### Crystals that contain lithium: density, formation energy and volume per atom

This entry collects the density, formation energy and volume per atom of 13 crystals that contain lithium. The values are results of SevenNet-0 calculations performed with SevenNet. The column of mean atomic mass is derived from the chemical formulae rather than from the calculations.

| crystal | structure | density (g/cm³) | formation energy (eV/atom) | mean atomic mass (u) | volume per atom (Å³) |
|---|---|---|---|---|---|
| LiAgO | R3m | 5.80 | -0.84 | 43.6 | 12.488 |
| K2LiF6 | P-62m | 2.52 | -1.74 | 22.1 | 14.587 |
| Li2Zn3Te4 | P-43m | 4.83 | -0.66 | 80.0 | 27.546 |
| Li8SiGeO8 | Amm2 | 2.72 | -2.20 | 15.8 | 9.653 |
| LiGaTe2 | R3m | 4.55 | -0.57 | 83.0 | 30.264 |
| NaLiMgGeO4 | C2/m | 3.94 | -2.05 | 23.9 | 10.054 |
| LiMg5O3F5 | R3m | 2.84 | -3.01 | 19.4 | 11.335 |
| Li2NbPO6 | R3 | 3.88 | -2.21 | 23.4 | 9.995 |
| LiY3Ag2Pd2 | R-3m | 6.28 | -0.31 | 87.8 | 23.212 |
| LiTaSe2 | P6_3/mmc | 7.77 | -0.98 | 86.5 | 18.481 |
| Li2TaNbO6 | I4mm | 4.95 | -2.56 | 38.4 | 12.870 |
| LiCoIrSi | F-43m | 10.28 | -0.54 | 71.5 | 11.556 |
| LiCuAu | Imma | 8.88 | -0.26 | 89.2 | 16.680 |

The formation energy ranges from -3.01 eV/atom for LiMg5O3F5 to -0.26 eV/atom for LiCuAu. Taken as a whole, the table shows a higher mean atomic mass for crystals whose formation energy is higher. An exception is found in K2LiF6 and Li2TaNbO6. The formation energy of K2LiF6 is higher (-1.74 eV/atom against -2.56 eV/atom), but its mean atomic mass, at 22.1 u, is lower than that of Li2TaNbO6, at 38.4 u. Of the crystals listed, 6 contain oxygen. Their mean formation energy is -2.15 eV/atom, compared with -0.72 eV/atom for the others.